Computed band gaps for crystals that contain oxygen

The table below lists band gaps for 13 crystals that contain oxygen, calculated with r2SCAN in GPAW 26.7.0. Structures were not relaxed at this level but taken from a PBE relaxation. Mean atomic mass comes from the formula alone, not from the calculations.

```
crystal             mean atomic mass (u)  band gap (eV)
HfO2 (P4_2/nmc)                       70           5.24
Zr3HfO8 (P1)                          48           4.18
Sr2NbInO6 (Fm-3m)                     48           4.09
NaLaHf2O6 (P4/mmm)                    61           4.09
LuScO3 (P3m1)                         54           3.97
Hf2N2O (Cmc2_1)                       80           3.71
Li6WSiO8 (Pm)                         24           3.65
Li2TaNbO6 (P4/m)                      38           2.46
CaTi2PbO6 (I4mm)                      44           2.43
SnO2 (P3_121)                         50           2.37
TiSiO4 (I4_1md)                       23           2.04
ScGaCu2O4 (P-3m1)                     38           1.16
MgV2SiO8 (Amm2)                       24           1.13
```

Band gap ranges from 1.13 eV for MgV2SiO8 to 5.24 eV for HfO2. Sorting by mean atomic mass roughly sorts by band gap as well, with a higher mean atomic mass usually meaning a larger band gap. Hf2N2O goes against this: its mean atomic mass is higher than that of Zr3HfO8 (80 u against 48 u), yet its band gap is smaller (3.71 eV against 4.18 eV). The 4 crystals that contain hafnium have a mean band gap of 4.30 eV, the rest a mean of 2.59 eV. Keep in mind that a calculation like this says nothing about whether each crystal can actually be made, and some are purely hypothetical.